# Bulk modulus and mean nearest-neighbour distance for crystals that contain silicon

Below are 10 crystals that contain silicon with their bulk modulus and mean nearest-neighbour distance. All values are calculated: Tersoff, run in LAMMPS.

```
crystal    structure  bulk modulus (GPa)  mean nearest-neighbour distance (Å)
Si3Ge7           R3m               81.88                                2.405
Si3Ge5         P-43m               83.56                                2.408
SiGe          P6_3mc               86.27                                2.391
SiGe     zinc blende               86.29                                2.400
Si5Ge3         P-43m               89.05                                2.375
Si9Ge             Cm               95.40                                2.356
Si13Ge           R3m               96.08                                2.354
Si7C           P-43m              122.10                                2.080
SiC      zinc blende              224.24                                1.888
SiC           P6_3mc              224.32                                1.871
```

Si3Ge5 has the largest mean nearest-neighbour distance in the table, 2.408 Å. SiC (P6_3mc) has the smallest, 1.871 Å. Where the bulk modulus is higher, the mean nearest-neighbour distance is mostly smaller. Compare Si3Ge5 and Si3Ge7. The bulk modulus of Si3Ge5 is higher (83.56 GPa against 81.88 GPa), but its mean nearest-neighbour distance, 2.408 Å, is larger than that of Si3Ge7, 2.405 Å.